Tabulated elastic constant C13, elastic constant C44, elastic constant C11 and shear modulus for crystals of space group R-3m

For 10 crystals of space group R-3m, the elastic constant C13, elastic constant C44, elastic constant C11 and shear modulus were calculated with PBEsol in VASP 6.6.1, and the results are collected in the following table.

```
crystal,C13 (GPa),C44 (GPa),C11 (GPa),shear modulus (GPa)
CdPb3Te4,38.07,24.4,72,19.3
NaTiS2,40.24,41.0,136,42.2
ZrNiSi4,80.26,97.7,222,75.5
SnPbSe2,42.59,50.0,95,31.6
Sr2PCl,20.52,20.2,71,20.9
LiAgH2,16.78,11.2,72,19.6
ZrTaSi2,126.01,111.8,224,58.6
LiGaS2,23.72,33.5,148,42.7
NaSbN2,28.69,42.5,311,75.5
Ba2PCl,21.35,19.2,60,17.2
```

The elastic constant C44 tends to be higher where the elastic constant C13 is higher. An exception is provided by CdPb3Te4 and LiGaS2. The elastic constant C13 is higher for CdPb3Te4, at 38.07 GPa compared with 23.72 GPa, yet the elastic constant C44 of CdPb3Te4 is lower, at 24.4 GPa compared with 33.5 GPa. Among the crystals listed, ZrTaSi2 has the highest elastic constant C13, at 126.01 GPa, whereas the lowest elastic constant C13, 16.78 GPa, belongs to LiAgH2.